### The formation energy and mean nearest-neighbour distance of crystals that contain hafnium

This table collects the formation energy and mean nearest-neighbour distance of 16 crystals that contain hafnium. Each value was calculated in SIESTA 5.4.2 with LDA.

```
crystal	structure	formation energy (eV/atom)	mean nearest-neighbour distance (Å)
HfSnTe2Se2	Pm	-0.62	2.725
HfGeSn2P4	Cm	0.00	2.404
ZrHf2PtS8	P-1	-1.40	2.458
HfTaN2	P-6m2	-2.07	2.191
HfSnSe4	Cmmm	-0.65	2.615
HfPtSe4	C2/m	-0.77	2.563
Hf2Ru3N5	I4/mmm	-0.90	2.098
ZrHfO4	P2_1/c	-3.92	2.064
HfTi3O8	C2/m	-3.73	1.944
SrHfBiSb5	P4/mmm	-0.25	3.207
Hf2NbW2N5	Cm	-1.54	2.145
ZrHf3Se8	P-3m1	-1.38	2.638
HfTi2WSi4	Pm	-0.66	2.470
HfSnSe3S	P3m1	-0.92	2.636
Hf2SiO	R-3m	-1.52	2.364
Hf2Mo3N5	I4/mmm	-1.45	2.125
```

With 3.207 Å, the mean nearest-neighbour distance of SrHfBiSb5 is the largest in the table. That of HfTi3O8, 1.944 Å, is the smallest. For most pairs of crystals, the one with the larger mean nearest-neighbour distance also has the higher formation energy. The trend does not hold for ZrHf3Se8 and HfGeSn2P4. Although the mean nearest-neighbour distance of ZrHf3Se8 is larger, at 2.638 Å compared with 2.404 Å, its formation energy is lower: -1.38 eV/atom against 0.00 eV/atom. Likewise, Hf2SiO has a larger mean nearest-neighbour distance than Hf2Ru3N5 (2.364 Å versus 2.098 Å), while its formation energy is lower, at -1.52 eV/atom against -0.90 eV/atom. The formation energy of Hf2Ru3N5 is -0.90 eV/atom and that of ZrHfO4 is -3.92 eV/atom, a clear difference, even though their mean nearest-neighbour distance is nearly equal at 2.098 Å and 2.064 Å.